Calculated values of gap between filled and empty levels, distance to the site's neighbours and substitution energy across point defects in crystals that contain oxygen

For 9 point defects in crystals that contain oxygen, the gap between filled and empty levels, distance to the site's neighbours and substitution energy were calculated with r2SCAN using the unnamed plane-wave code, and the results are collected in the table below.

```
crystal       crystal structure                      defect  gap between filled and empty levels (eV)  mean distance to neighbours (Å)  substitution energy (eV)
Mg5Zn2O7                   C2/m  In-doped, cell of 42 atoms                                     0.000                             2.21                       2.7
In2Si2O7                  Fd-3m  Cd-doped, cell of 44 atoms                                     0.000                             2.12                       2.6
ZnAl2O4                  spinel   S-doped, cell of 28 atoms                                     3.591                             2.22                       4.9
AlGaIn2O6                 P-6m2  Pb-doped, cell of 30 atoms                                     0.000                             2.33                       3.0
La2Zn2SbAsO2               P4mm  Cd-doped, cell of 32 atoms                                     0.547                             2.86                       0.3
ZrO2                     P2_1/c  Si-doped, cell of 24 atoms                                     1.142                             2.29                       9.7
BiFeO3                      R3c  As-doped, cell of 40 atoms                                     0.672                             2.18                       2.6
MgSb2O6                P4_2/mnm   F-doped, cell of 36 atoms                                     0.000                             2.16                       0.4
Ta2O5                      Cmmm  Cl-doped, cell of 28 atoms                                     0.000                             2.47                       3.7
```

The distance to the site's neighbours ranges from 2.12 Å for Cd-doped In2Si2O7 to 2.86 Å for Cd-doped La2Zn2SbAsO2. The distance to the site's neighbours does not appear to follow the substitution energy in any consistent way here.

The defects are neutral, and their energies are for atoms exchanged with the pure elements.